**Values of density, volume per atom and net spin moment per atom for crystals of space group I4mm that contain oxygen**

With PBEsol in GPAW 26.7.0, the density, volume per atom and net spin moment per atom were calculated for 6 crystals of space group I4mm that contain oxygen, and the table collects the results.

| crystal | density (g/cm³) | volume per atom (Å³) | net moment per atom (μB) |
|---|---|---|---|
| HfRuPb2O6 | 10.05 | 13.05 | 0.2 |
| BaSrRuO4 | 6.56 | 14.09 | 0.1 |
| BaSrRhO4 | 6.50 | 14.30 | 0.1 |
| CuSnO2 | 5.81 | 15.32 | 0.0 |
| CaMgMnO4 | 4.04 | 10.76 | 0.0 |
| CaMgCrO4 | 3.93 | 10.88 | 0.0 |

The density ranges from 3.93 g/cm³ for CaMgCrO4 to 10.05 g/cm³ for HfRuPb2O6. Where the net spin moment per atom is larger, the density is mostly higher too. Some of these crystals exist only on paper, and calculations of this kind cannot show whether all of them can be made.